Table: density of states near the Fermi level and substitution energy for antimony-doped crystals

What follows are 18 antimony-doped crystals with their density of states near the Fermi level and substitution energy. Every value comes from our own PBEsol calculations in Quantum ESPRESSO 7.5.

```
crystal     crystal structure                                                              defect  DOS within 0.4 eV of the Fermi level (states/eV per atom)  substitution energy (eV)
SiSn                     P3m1                                          Sb-doped, cell of 24 atoms                                                       0.25                     0.647
CdSnP2                    R3m                                          Sb-doped, cell of 28 atoms                                                       0.18                     1.070
Hf3Ru3As2P                P-6                                          Sb-doped, cell of 27 atoms                                                       0.48                     1.152
Sc3AlN                  Pm-3m                                          Sb-doped, cell of 35 atoms                                                       0.47                    −0.819
NbCrN                  P4/nmm                                          Sb-doped, cell of 24 atoms                                                       0.46                     5.537
CrO2                 P4_2/mnm                                          Sb-doped, cell of 24 atoms                                                       0.31                     1.864
YRu2Si2                I4/mmm                                          Sb-doped, cell of 25 atoms                                                       0.51                     1.345
Si7C                       R3                                          Sb-doped, cell of 32 atoms                                                       0.22                     1.676
CoNi2Si6                 Immm                                          Sb-doped, cell of 36 atoms                                                       0.20                     2.115
Ta2NbN3                 P-62m                                          Sb-doped, cell of 36 atoms                                                       0.14                     6.713
Be2Si2As3P                 Pm                                          Sb-doped, cell of 32 atoms                                                       0.11                     1.183
TiPt6Si2                  P-6                                          Sb-doped, cell of 27 atoms                                                       0.29                     1.366
Rh2As            antifluorite                                          Sb-doped, cell of 24 atoms                                                       0.40                     0.683
LaSn3              Cu3Au type                                          Sb-doped, cell of 32 atoms                                                       0.58                    −0.045
Pt2Si                  I4/mmm                                          Sb-doped, cell of 24 atoms                                                       0.25                     2.234
PtTe                     R-3m  Sb-doped, +1% biaxial strain in the (0001) plane, cell of 28 atoms                                                       0.45                     0.070
MoSiC2                   P3m1                                          Sb-doped, cell of 32 atoms                                                       0.37                     2.829
Ti2NbMoN4               P-3m1                                          Sb-doped, cell of 32 atoms                                                       0.53                     5.070
```

We see no clear connection between the substitution energy and the density of states near the Fermi level in these crystals. The density of states near the Fermi level ranges from 0.11 states/eV per atom for Sb-doped Be2Si2As3P up to 0.58 states/eV per atom for Sb-doped LaSn3. The defects are neutral, and their energies are for atoms exchanged with the pure elements.